Here you will find calculated values of the formation energy, mean nearest-neighbour distance and density for 11 crystals of three elements. The calculations were done with PBEsol in VASP. Unlike the other columns, the mean atomic mass was not calculated but taken from the formula of each crystal.

```
crystal,formation energy (eV/atom),mean nearest-neighbour distance (Å),mean atomic mass (u),density (g/cm³)
In2CdAg5 (I4/mmm),-0.05,2.931,110.2,10.0
CoNiSn2 (P6/mmm),-0.23,2.583,88.8,8.9
W2Si3Ge (Pm),-0.33,2.595,87.4,10.5
Ba2SiGe3 (C222_1),-0.50,2.738,86.8,5.4
TiTa2Co9 (P4/mmm),-0.28,2.508,78.3,11.5
Zn5CdAs4 (P-42m),0.09,2.532,73.9,5.9
Ti2FeRu (P4/mmm),-0.60,2.572,63.2,7.9
BiAsO4 (P2_1/c),-1.39,1.820,58.0,7.2
Al5Ni4Cu (P4/m),-0.60,2.481,43.3,6.0
Sc4SeN3 (Pm-3m),-1.56,2.375,37.6,4.7
ScTiO3 (cubic perovskite),-2.82,2.057,28.2,4.3
```

The formation energy and the mean atomic mass tend to go together in this table: a higher formation energy usually comes with a higher mean atomic mass. Not every pair follows the trend. Zn5CdAs4, whose formation energy is higher than that of W2Si3Ge (0.09 eV/atom versus -0.33 eV/atom), has a mean atomic mass of 73.9 u, which is lower than the 87.4 u found for W2Si3Ge. The formation energy ranges from -2.82 eV/atom for ScTiO3 to 0.09 eV/atom for Zn5CdAs4.